The distance to the site's neighbours, change in volume per atom and maximum gap near the Fermi level of lutetium-doped crystals

The following table holds the distance to the site's neighbours, change in volume per atom and maximum gap near the Fermi level of 18 lutetium-doped crystals. Each value was obtained from a PBEsol calculation in the unnamed plane-wave code.

```
crystal     crystal structure                      defect  mean distance to neighbours (Å)  change in volume (%)  max. gap near the Fermi level (eV)
WO3                    P4/ncc  Lu-doped, cell of 32 atoms                           2.1021                 6.490                               0.344
PbTiO3                   P4mm  Lu-doped, cell of 40 atoms                           2.1277                 4.156                               1.880
TiO2                 I4_1/amd  Lu-doped, cell of 30 atoms                           2.1384                 3.598                               2.142
BaTiO3                    R3m  Lu-doped, cell of 35 atoms                           2.1619                 2.998                               2.467
MgO2                     Pa-3  Lu-doped, cell of 48 atoms                           2.1964                 2.343                               2.795
CdS               zinc blende  Lu-doped, cell of 32 atoms                           2.5429                 1.711                               1.135
SrSiO3       cubic perovskite  Lu-doped, cell of 40 atoms                           2.5234                 1.447                               2.910
SrSc2O4                  Cmcm  Lu-doped, cell of 42 atoms                           2.2095                 1.039                               2.696
ZrSiO4               I4_1/amd  Lu-doped, cell of 48 atoms                           2.2736                 1.039                               4.645
Sr2ScBiO6                 R-3  Lu-doped, cell of 40 atoms                           2.2715                 0.743                               1.942
Cu2ZnSnSe4                I-4  Lu-doped, cell of 32 atoms                           2.6493                 0.276                               0.214
LaY3O6                   P3m1  Lu-doped, cell of 40 atoms                           2.1691                -0.317                               4.005
Y2O3                     C2/m  Lu-doped, cell of 30 atoms                           2.3272                -0.515                               3.989
PbTe                rock salt  Lu-doped, cell of 32 atoms                           3.0665                -0.767                               0.776
YTaO4                    C2/c  Lu-doped, cell of 24 atoms                           2.3200                -0.773                               4.028
SrTiO3                 I4/mcm  Lu-doped, cell of 40 atoms                           2.6533                -1.125                               2.308
RbLaS2                   R-3m  Lu-doped, cell of 28 atoms                           2.7267                -2.134                               2.444
Sr3V2O8                  R-3m  Lu-doped, cell of 26 atoms                           2.6176                -2.570                               3.375
```

The distance to the site's neighbours ranges from 2.1021 Å for Lu-doped WO3 to 3.0665 Å for Lu-doped PbTe. Where the distance to the site's neighbours is larger, the change in volume per atom is usually smaller. Compare Lu-doped CdS with Lu-doped LaY3O6. The distance to the site's neighbours is 2.5429 Å for Lu-doped CdS and 2.1691 Å for Lu-doped LaY3O6. The change in volume per atom, however, is 1.711 % for Lu-doped CdS and -0.317 % for Lu-doped LaY3O6, so it is larger for Lu-doped CdS. Averaged over the 14 crystals that contain oxygen, the distance to the site's neighbours is 2.2923 Å. For the remaining crystals the mean is 2.7464 Å.